### Crystals of space group Pm that contain nitrogen: bulk modulus and transverse speed of sound

Calculations with SevenNet-l3i5 in SevenNet gave the bulk modulus and transverse speed of sound of 16 crystals of space group Pm that contain nitrogen. The table shows the results.

```
crystal,bulk modulus (GPa),transverse speed of sound (km/s)
ZnAl6SnN8,178.0,4.8
Al4PN3,152.7,4.8
Ga3AlN4,176.6,4.3
Al3As3N8,155.7,4.2
Sc3AlN4,144.4,4.0
Sc2AlGaN4,148.4,3.7
Zr2Hf4C3N3,238.0,3.5
V3Al3N8,105.7,3.4
Nb3Al3N8,117.2,3.2
AlIn3N4,141.7,3.2
Ta2W3C2N3,352.0,3.0
Mg3Zn3W2N8,120.7,2.7
HfTiCr2N2,176.8,2.6
Ta3Al3N8,107.0,2.5
Hf4W2C3N3,271.3,2.2
Zr2HfTiN2,175.4,2.0
```

There is no clear trend between the bulk modulus and the transverse speed of sound among these crystals. Along V3Al3N8 3.4 km/s, Nb3Al3N8 3.2 km/s, Ta3Al3N8 2.5 km/s, only one element is replaced, each time by the next one down its group. Each step lowers the transverse speed of sound.